**Distance to the site's neighbours and change in volume per atom for a set of point defects in crystals that contain tellurium**

We report here the distance to the site's neighbours and change in volume per atom of 12 point defects in crystals that contain tellurium, each calculated with r2SCAN+D3(BJ) in VASP 6.6.1.

```json
[
  {"crystal": "Mo2TeSeS2", "crystal structure": "P3m1", "defect": "Br-doped, cell of 24 atoms", "mean distance to neighbours (Å)": 2.660, "change in volume (%)": 0.7},
  {"crystal": "Mo4Te3S5", "crystal structure": "P3m1", "defect": "Se-doped, cell of 48 atoms", "mean distance to neighbours (Å)": 2.548, "change in volume (%)": 0.5},
  {"crystal": "W3MoTe8", "crystal structure": "Pm", "defect": "6.25% Br", "mean distance to neighbours (Å)": 2.797, "change in volume (%)": -0.1},
  {"crystal": "Mo4TeSe5S2", "crystal structure": "P3m1", "defect": "P-doped, cell of 36 atoms", "mean distance to neighbours (Å)": 2.418, "change in volume (%)": -0.5},
  {"crystal": "W4Te3Se5", "crystal structure": "P3m1", "defect": "6.67% P", "mean distance to neighbours (Å)": 2.393, "change in volume (%)": -0.6},
  {"crystal": "Te", "crystal structure": "P3_221", "defect": "5.56% Sb", "mean distance to neighbours (Å)": 2.880, "change in volume (%)": -1.2},
  {"crystal": "Sb2Te3", "crystal structure": "R-3m", "defect": "7.14% Mg", "mean distance to neighbours (Å)": 2.982, "change in volume (%)": -1.3},
  {"crystal": "Hf2TeSe3", "crystal structure": "P-3m1", "defect": "8.33% Nb", "mean distance to neighbours (Å)": 2.691, "change in volume (%)": -1.4},
  {"crystal": "GaIn3Te4", "crystal structure": "P3m1", "defect": "8.33% Cd", "mean distance to neighbours (Å)": 2.795, "change in volume (%)": -1.6},
  {"crystal": "BiTeI", "crystal structure": "P6_3mc", "defect": "S-doped, cell of 24 atoms", "mean distance to neighbours (Å)": 2.781, "change in volume (%)": -2.1},
  {"crystal": "Sn4TeS7", "crystal structure": "P3m1", "defect": "6.25% Al", "mean distance to neighbours (Å)": 2.475, "change in volume (%)": -2.4},
  {"crystal": "MoTe2", "crystal structure": "P2_1/m", "defect": "12.5% As", "mean distance to neighbours (Å)": 2.636, "change in volume (%)": -3.3}
]
```

In the present data, change in volume per atom and distance to the site's neighbours vary largely independently of each other. Among the crystals listed, the largest change in volume per atom is found for Br-doped Mo2TeSeS2, at 0.7 %, while MoTe2 with 12.5% As has the smallest, at −3.3 %. The 4 crystals that contain sulfur have a mean change in volume per atom of −0.4 %, compared with −1.4 % for the rest.